For 11 phosphorus vacancies in crystals that contain phosphorus, the defect formation energy and outward shift of the neighbours were calculated with PBEsol in GPAW, and the results are collected in the following table.

| crystal | crystal structure | defect | defect formation energy (eV) | mean outward shift of neighbours (Å) |
|---|---|---|---|---|
| ZrTi3P2Te4 | – | P vacancy (next to 4 Ti and 2 Zr), sheet, cell of 19 atoms | 3.948 | 0.0 |
| Al2AsP | P-4m2 | P vacancy, cell of 31 atoms | 4.208 | -0.2 |
| NbP2 | C2/m | P vacancy (4-fold site), cell of 35 atoms | 3.246 | -0.2 |
| Sr3P4 | Fdd2 | P vacancy (7-fold site), cell of 27 atoms | 1.731 | -0.1 |
| BP | Imm2 | P vacancy, −1.2% biaxial strain in the (110) plane, cell of 31 atoms | 5.862 | 0.1 |
| Al2SbP | P-4m2 | P vacancy, cell of 31 atoms | 3.525 | -0.3 |
| B6P | R-3m | P vacancy, cell of 27 atoms | 6.558 | 0.0 |
| AlP | Imm2 | P vacancy, −1% biaxial strain in the (110) plane, cell of 31 atoms | 2.926 | -0.2 |
| FePI | Pmn2_1 | P vacancy, cell of 23 atoms | 2.857 | 0.3 |
| SrSnP | P4/nmm | P vacancy, cell of 23 atoms | 1.068 | -0.2 |
| Ga2AsP | R3m | P vacancy, cell of 27 atoms | 3.436 | -0.2 |

The defect formation energy and the outward shift of the neighbours do not appear to be related in any clear way for the crystals listed here. The defect formation energy ranges from 1.068 eV for the P vacancy in SrSnP to 6.558 eV for the P vacancy in B6P.

The defects are neutral, and their energies refer to atoms exchanged with the pure elements.